For 8 crystals that contain silicon, band gaps were calculated with r2SCAN in VASP, and the table gives the results. The crystal structures were relaxed beforehand with PBE. The mean atomic masses are fixed by the formulas and were not calculated.

\begin{tabular}{lrrr}
\hline
crystal & structure & mean atomic mass (u) & band gap (eV) \\
\hline
Si2Ge3Pb & I-4m2 & 80 & 0.000 \\
ZrTiSi2 & Pmmm & 49 & 0.000 \\
Ni6SiGe & P4/mmm & 57 & 0.000 \\
Nb3MoSi4 & Pm & 61 & 0.000 \\
Si10GeSn & Cm & 39 & 0.476 \\
SiC & Imm2 & 20 & 0.584 \\
SiC4 & R3m & 15 & 1.037 \\
HfSi2SnO8 & Pmmm & 40 & 2.396 \\
\hline
\end{tabular}

A larger band gap tends to go with a lower mean atomic mass, with some exceptions. HfSi2SnO8 and SiC go against this tendency. The band gap of HfSi2SnO8 is 2.396 eV and that of SiC is 0.584 eV, but the mean atomic mass of HfSi2SnO8, 40 u, is higher than that of SiC, 20 u.